## The volume per atom and density of crystals that contain tungsten from calculation

Table 1 lists the volume per atom and density of 10 crystals that contain tungsten. I calculated all values with PBEsol in Quantum ESPRESSO 7.5.

```
crystal            volume per atom (Å³)  density (g/cm³)
Hf2NbWO8 (Pm)                      12.0             8.81
W3Mo (Fm-3m)                       15.6            17.26
RuWN2 (Cc)                         10.3            12.57
TiNiWMo (F-43m)                    14.2            11.26
VW2CN2 (Cm)                         9.6            13.20
NbWO4 (Pmn2_1)                     11.3             8.33
NbWMo5 (Fmm2)                      15.6            11.49
VAl2Fe4W (P4/mmm)                  11.7             9.11
TiWSeS (P3m1)                      15.1             9.41
TiAl2W (Pmmm)                      15.3             7.77
```

In this table I find no clear relation between the volume per atom and the density. Dividing the mean atomic mass in u by the volume per atom in Å³ gives the density in u/Å³, and a factor of 1.6605 converts this to g/cm³. The 3 crystals that contain molybdenum have a mean density of 13.34 g/cm³, compared with 9.89 g/cm³ for the remaining ones. I find the highest density for W3Mo (17.26 g/cm³) and the lowest density for TiAl2W (7.77 g/cm³).